Debye temperature, Young's modulus and volume per atom across crystals of two elements

We ran r2SCAN calculations in VASP 6.6.1 on 11 crystals of two elements, and what you see in the table are the resulting Debye temperature, Young's modulus and volume per atom.

| crystal | elastic Debye temperature (K) | Young's modulus (GPa) | volume per atom (Å³) |
|---|---|---|---|
| MgO (rock salt) | 966 | 327 | 9.2 |
| OsRe (Pmma) | 459 | 621 | 14.3 |
| SrAl2 (cubic Laves) | 402 | 98 | 23.4 |
| TiS2 (Fd-3m) | 402 | 84 | 19.7 |
| SrSi2 (P4_332) | 372 | 89 | 23.3 |
| CaPt2 (cubic Laves) | 280 | 166 | 18.7 |
| GeS2 (P3_121) | 261 | 42 | 23.3 |
| BaS (rock salt) | 257 | 66 | 33.6 |
| PdPt3 (Cu3Au type) | 243 | 167 | 15.2 |
| CsBr (CsCl type) | 142 | 24 | 40.5 |
| PtSi (wurtzite) | 136 | 32 | 19.3 |

There's a tendency here in the other direction. Where the volume per atom is larger, the Young's modulus is usually lower. If you compare SrAl2 with PtSi, it goes against the trend. SrAl2 has the larger volume per atom (23.4 Å³ against 19.3 Å³), and still its Young's modulus (98 GPa) is higher than that of PtSi (32 GPa). Among these crystals, CsBr has the largest volume per atom, 40.5 Å³, while MgO has the smallest, 9.2 Å³.